**Calculated longitudinal speed of sound, Young's modulus and Debye temperature of crystals that contain cadmium**

This section treats 14 crystals that contain cadmium. The table gives their longitudinal speed of sound, Young's modulus and Debye temperature, each computed with PET-OMat-S+D3(BJ) in UPET 0.3.1.

| crystal | structure | longitudinal speed of sound (km/s) | Young's modulus (GPa) | elastic Debye temperature (K) |
|---|---|---|---|---|
| Zn3CdO4 | Pmm2 | 5.331 | 90.82 | 336.84 |
| Ga2CdSiAs4 | I-42m | 4.626 | 86.21 | 296.97 |
| Li2CdSnS4 | I-42m | 4.282 | 43.46 | 256.64 |
| CdAsP | I2_12_12_1 | 3.729 | 57.98 | 243.28 |
| BeCd5SeS5 | Cm | 4.212 | 50.29 | 230.38 |
| CdCu2SiTe4 | Ama2 | 3.687 | 52.43 | 202.16 |
| MgCdSe2 | R3m | 3.926 | 39.94 | 201.21 |
| Cd8TeSe6S | F-43m | 3.503 | 38.06 | 173.80 |
| Cd4TeSe2S | P-42m | 3.475 | 36.22 | 169.51 |
| Cd6Te2SeS3 | P31m | 3.489 | 32.90 | 163.98 |
| MgZn2Cd3Hg2Te8 | C2 | 3.146 | 38.47 | 160.67 |
| Cd2HgSe3 | P3m1 | 3.249 | 37.28 | 160.18 |
| HgCdSe2 | R3m | 3.140 | 37.46 | 155.66 |
| HgCdSe2 | P3m1 | 3.157 | 36.44 | 153.34 |

Crystals with a higher Debye temperature mostly have a higher longitudinal speed of sound as well. Compare CdAsP with BeCd5SeS5. The Debye temperature of CdAsP is higher (243.28 K against 230.38 K), while its longitudinal speed of sound is lower (3.729 km/s against 4.212 km/s). The 4 crystals that contain mercury have a mean longitudinal speed of sound of 3.173 km/s, the others one of 4.026 km/s. The longitudinal speed of sound spans a range from 3.140 km/s for HgCdSe2 (R3m) to 5.331 km/s for Zn3CdO4.